This page collects calculated shear modulus, band gap and mean nearest-neighbour distance for 8 crystals with the fluorite structure. The calculations were carried out in VASP at the PBE level.

```
crystal  shear modulus (GPa)  band gap (eV)  mean nearest-neighbour distance (Å)
AgSn2                   2.81           0.00                               2.9472
NiCu2                   9.60           0.00                               2.3785
NiSi2                  47.33           0.00                               2.3595
SrI2                    6.76           3.17                               3.4941
BaBr2                   9.18           4.56                               3.3609
MgF2                   33.49           6.20                               2.1584
SrF2                   31.88           6.74                               2.5394
CaF2                   38.26           7.11                               2.3884
```

In general, the mean nearest-neighbour distance is smaller where the shear modulus is higher. This does not hold for every pair. NiSi2 has a higher shear modulus than MgF2 (47.33 GPa against 33.49 GPa), but a larger mean nearest-neighbour distance (2.3595 Å against 2.1584 Å). Among the listed crystals, 3 contain fluorine. Their mean shear modulus is 34.54 GPa, against 15.14 GPa for the others.